Net spin moment per atom and degree of spin polarisation near the Fermi level of crystals of three elements

Using FLEUR MaX-R8.1 with PBEsol, we obtained the net spin moment per atom and degree of spin polarisation near the Fermi level of 6 crystals of three elements, listed below. Before the calculations, the structures were relaxed using PBE. Mean atomic masses are taken from the chemical formulas rather than from the calculations.

```
crystal	structure	net moment per atom (μB)	degree of spin polarisation (%)	mean atomic mass (u)
MnFe2Co2	Fmmm	1.8	16.8	56.90
MnGaCo2	Heusler	1.0	67.5	60.63
Mn6FePd	Pm-3	0.6	10.7	61.49
FeMo3N4	P2/m	0.3	2.3	49.97
LiFeH4	Cmmm	0.3	86.1	11.14
Co3RuSi4	R3	0.0	15.8	48.78
```

The net spin moment per atom is largest for MnFe2Co2 (1.8 μB) and smallest for Co3RuSi4 (0.0 μB). As a general tendency, the mean atomic mass is higher in crystals whose net spin moment per atom is larger. MnFe2Co2 and Mn6FePd go against this trend: MnFe2Co2 has the larger net spin moment per atom of the two (1.8 μB against 0.6 μB), yet its mean atomic mass is lower (56.90 u against 61.49 u). The 3 crystals that contain manganese have a mean net spin moment per atom of 1.1 μB, compared with 0.2 μB for the rest.